All minimum direct gap and mean nearest-neighbour distance values for the 9 crystals that contain germanium below were calculated in VASP at the r2SCAN level.

| crystal | structure | minimum direct gap (eV) | mean nearest-neighbour distance (Å) |
|---|---|---|---|
| SiGeO4 | I-4 | 5.497 | 1.64 |
| GeSnO4 | I-4 | 3.638 | 1.78 |
| Ge3Bi2O9 | P6_3/m | 3.611 | 1.80 |
| HfGe3O8 | Cmmm | 2.637 | 1.91 |
| HfSiGe2O8 | Pm | 2.531 | 1.87 |
| TiSiGe2O8 | Cmmm | 2.270 | 1.84 |
| BaHgGeSe4 | Ama2 | 1.639 | 2.53 |
| HfGeSO2 | P4/mmm | 1.256 | 2.28 |
| Si3GeC2 | Cc | 0.429 | 1.98 |

There is a general tendency for the mean nearest-neighbour distance to be smaller in crystals whose minimum direct gap is larger. The tendency does not hold for every pair. HfGe3O8 has the larger minimum direct gap (2.637 eV against 2.270 eV for TiSiGe2O8), yet its mean nearest-neighbour distance of 1.91 Å is larger than that of TiSiGe2O8, at 1.84 Å.